## Computed work function and maximum atomic spin moment for films that contain oxygen

Using Quantum ESPRESSO at the PBEsol level, we calculated the work function and maximum atomic spin moment of 8 films that contain oxygen. The table summarizes the results.

| crystal | crystal structure | film | work function (eV) | max. spin moment of an atom (μB) |
|---|---|---|---|---|
| LiFeO2(11-20) | R-3m | 5.6 Å | 4.4 | 3.188 |
| VO2(110) | P4_2/mnm | 9.6 Å | 5.3 | 1.076 |
| Cd3Cu2O5(110) | – | 9 Å, Cu at the surface | 5.7 | 0.063 |
| Cr5S4O6(001) | – | 7 Å, S at the surface | 5.4 | 2.021 |
| NbVO4(110) | I4_1md | 9.4 Å | 5.3 | 1.318 |
| V2SeO3(100) | – | 9 Å, Se at the surface | 5.1 | 1.000 |
| TiVO4(100) | P-42_1m | 6.8 Å | 5.4 | 1.050 |
| FeO(101) | P4_2/mmc | 7.3 Å | 4.7 | 2.911 |

Crystals with a larger work function tend to have a smaller maximum atomic spin moment. Cr5S4O6(001) departs from this trend: its work function of 5.4 eV exceeds the 5.1 eV of V2SeO3(100), yet its maximum atomic spin moment of 2.021 μB is larger than the 1.000 μB of V2SeO3(100).